# Work function and density of states near the Fermi level in a set of single layers

Using vdW-DF-cx in VASP, the work function and density of states near the Fermi level were calculated for 9 single layers, and these values make up the table below. These calculations start from crystal structures which had been relaxed with PBE+D3(BJ) beforehand.

```
crystal  work function (eV)  DOS within 0.2 eV of the Fermi level (states/eV per atom)
NbSe2                 5.633                                                      0.889
NbS2                  6.159                                                      0.851
NbWTe4                5.055                                                      0.676
VSe2                  5.112                                                      0.640
NbWSe4                5.456                                                      0.604
HfTe2                 4.822                                                      0.296
YCI                   4.497                                                      0.280
TiSnSe4               5.819                                                      0.210
ZrSnSe4               5.923                                                      0.206
```

For these crystals, the work function and the density of states near the Fermi level vary without any clear connection to each other. Of all the crystals in the table, NbS2 has the largest work function at 6.159 eV, while YCI has the smallest work function at 4.497 eV.